### Table of Poisson's ratio, mean nearest-neighbour distance, Young's modulus and transverse speed of sound for crystals that contain magnesium

Calculations with CHGNet 0.3.0, performed in the chgnet package, provide the Poisson's ratio, mean nearest-neighbour distance, Young's modulus and transverse speed of sound of the 15 crystals that contain magnesium tabulated below.

```
crystal               Poisson's ratio  mean nearest-neighbour distance (Å)  Young's modulus (GPa)  transverse speed of sound (km/s)
Mg2Pb (antifluorite)           0.4863                                 3.01                   2.50                              0.41
NaMgVO4 (Cmcm)                 0.3218                                 1.85                  88.59                              3.29
Mg2SeS (P-4m2)                 0.4391                                 2.51                  18.79                              1.57
Mg2TaMoO6 (R3)                 0.3184                                 2.02                 132.90                              2.89
MgCdCo4O6 (Cm)                 0.3896                                 2.01                  57.96                              2.04
MgCd3O4 (Pm-3m)                0.3520                                 2.34                 117.61                              2.52
Mg2Pd (antifluorite)           0.3910                                 2.75                  29.52                              1.62
MgZnTe2O8 (P2)                 0.3095                                 1.94                 121.16                              2.85
Mg2Cd3S5 (I-4m2)               0.3896                                 2.51                  32.93                              1.81
Mg3CuO4 (Pm-3m)                0.3012                                 2.12                 171.39                              3.90
MgHgSe2 (P-4m2)                0.4320                                 2.64                  16.89                              1.04
MgZn4CdO6 (P3m1)               0.3712                                 2.01                  81.74                              2.39
Mg2Sn (antifluorite)           0.4481                                 2.95                  11.97                              1.08
MgCdO2 (P4/mmm)                0.3506                                 2.27                 131.12                              2.88
MgZnW2O8 (P2)                  0.3481                                 1.92                 101.37                              2.31
```

The highest transverse speed of sound in the table belongs to Mg3CuO4 (3.90 km/s), whereas the lowest transverse speed of sound is found for Mg2Pb (0.41 km/s). Crystals with a higher transverse speed of sound tend to have a lower Poisson's ratio, although the relation is not strict. Against this tendency, NaMgVO4 has a higher transverse speed of sound than MgZnTe2O8 (3.29 km/s and 2.85 km/s) but a higher Poisson's ratio (0.3218 and 0.3095). Taken as a group, the 9 crystals that contain oxygen have a mean transverse speed of sound of 2.79 km/s, against 1.26 km/s for the rest of the table.